The table below lists the bulk modulus and Poisson's ratio of 7 crystals of space group P-4m2, as calculated with PET-OMat-S in UPET 0.3.1.

| crystal | bulk modulus (GPa) | Poisson's ratio |
|---|---|---|
| AgGaS2 | 61 | 0.34 |
| Ba2Mg4PbSb3 | 35 | 0.35 |
| CuInS2 | 65 | 0.33 |
| VFeNi3Pt3 | 204 | 0.31 |
| ScGa5N6 | 158 | 0.28 |
| ZnCdO2 | 108 | 0.37 |
| CdSnN2 | 117 | 0.31 |

The Poisson's ratio and the bulk modulus tend to move in opposite directions: where the Poisson's ratio is higher, the bulk modulus is mostly lower. The tendency does not hold for ZnCdO2 and AgGaS2. With a Poisson's ratio of 0.37, ZnCdO2 exceeds AgGaS2 (0.34) in this respect, but its bulk modulus of 108 GPa is higher than that of AgGaS2, which is 61 GPa. Among the crystals listed, VFeNi3Pt3 has the highest bulk modulus, at 204 GPa, and Ba2Mg4PbSb3 the lowest, at 35 GPa.